## Crystals that contain copper: volume per atom, density and formation energy

The table lists the volume per atom, density and formation energy of 13 crystals that contain copper, all calculated with PBE in SIESTA.

| crystal | structure | volume per atom (Å³) | density (g/cm³) | formation energy (eV/atom) |
|---|---|---|---|---|
| MgCu4S5 | R3m | 19.053 | 3.824 | -0.402 |
| CoCuPt | P3m1 | 13.191 | 13.325 | 0.042 |
| NbCu3S4 | P-43m | 21.575 | 3.962 | -0.621 |
| AlNiCuMo | Pmmm | 13.268 | 7.671 | -0.050 |
| Al2NiCu4Ag | R3m | 13.132 | 7.503 | -0.158 |
| CoCuSiGe | Pm | 13.552 | 6.837 | -0.104 |
| Al3Cu | Cu3Au type | 15.189 | 3.949 | -0.037 |
| CuPb2S3 | P-6 | 29.824 | 5.328 | -0.217 |
| CdCu3Se2S2 | P3m1 | 21.387 | 5.096 | -0.200 |
| Cu2SO | R-3m | 11.968 | 6.075 | -0.248 |
| CdCu2SiSe4 | Pmn2_1 | 23.285 | 5.201 | -0.316 |
| Li2TiCu2S4 | I-42m | 18.805 | 3.111 | -0.929 |
| Al6Cu5Ag | Pmmm | 14.199 | 5.726 | -0.129 |

Crystals with a higher density tend to have a higher formation energy as well. One exception involves Cu2SO and Al3Cu. Although Cu2SO has the higher density, with 6.075 g/cm³ against 3.949 g/cm³, its formation energy of -0.248 eV/atom is lower than that of Al3Cu, -0.037 eV/atom.